## Calculated mean nearest-neighbour distance and Young's modulus of crystals of two elements

For each of 7 crystals of two elements, mean nearest-neighbour distance and Young's modulus are given. These were obtained with r2SCAN, run in VASP 6.6.1.

| crystal | structure | mean nearest-neighbour distance (Å) | Young's modulus (GPa) |
|---|---|---|---|
| MnSi | CsCl type | 2.396 | 332 |
| WO3 | P6/mmm | 1.906 | 300 |
| Ni3Ge | Cu3Au type | 2.501 | 250 |
| NiCu3 | Cu3Au type | 2.508 | 155 |
| Al2Cu | I4/mcm | 2.504 | 117 |
| Cd2C | antifluorite | 2.531 | 103 |
| HgSe | wurtzite | 2.681 | 37 |

A larger mean nearest-neighbour distance mostly goes with a lower Young's modulus here. Against this trend, the Young's modulus of MnSi (332 GPa) is higher than that of WO3 (300 GPa), even though the mean nearest-neighbour distance of MnSi (2.396 Å) is larger than that of WO3 (1.906 Å). For Ni3Ge and Al2Cu, the mean nearest-neighbour distance is nearly identical (2.501 Å, 2.504 Å), while the Young's modulus is clearly different (250 GPa, 117 GPa).